Results for crystals of space group P4mm that contain oxygen: mean nearest-neighbour distance and density

The following table holds mean nearest-neighbour distance and density of 8 crystals of space group P4mm that contain oxygen, as computed with PBEsol in the unnamed plane-wave code. The column of mean atomic mass comes from the chemical formula alone.

| crystal | mean nearest-neighbour distance (Å) | mean atomic mass (u) | density (g/cm³) |
|---|---|---|---|
| KNbO3 | 2.0945 | 36 | 4.66 |
| RbNbO3 | 2.0788 | 45 | 4.70 |
| TiSnO3 | 1.9485 | 43 | 5.50 |
| BaTiO3 | 2.0838 | 47 | 6.12 |
| PbTiO3 | 1.9902 | 61 | 7.92 |
| LaCu2BiSe2O2 | 2.3968 | 83 | 8.05 |
| CeCu2BiSe2O2 | 2.3970 | 83 | 8.25 |
| NdCu2BiSe2O2 | 2.3830 | 84 | 8.33 |

We see a general tendency for a higher density to go with a higher mean atomic mass. TiSnO3 and RbNbO3 do not fit the tendency. With the higher density (5.50 g/cm³ against 4.70 g/cm³), TiSnO3 still has the lower mean atomic mass (43 u against 45 u). The comparison of RbNbO3 and TiSnO3 follows from the volumes. The atoms of RbNbO3 occupy 16.0 Å³ each, those of TiSnO3 only 13.0 Å³. With density given by mean atomic mass over volume per atom, RbNbO3 ends up less dense even though its atoms are heavier. Averaged over the 3 crystals that contain selenium, the density is 8.21 g/cm³, against 5.78 g/cm³ for the rest. For the density, NdCu2BiSe2O2 leads the table with 8.33 g/cm³, and KNbO3 comes last with 4.66 g/cm³.

Some of these crystals exist only on paper, and calculations like these do not show which of them can be made.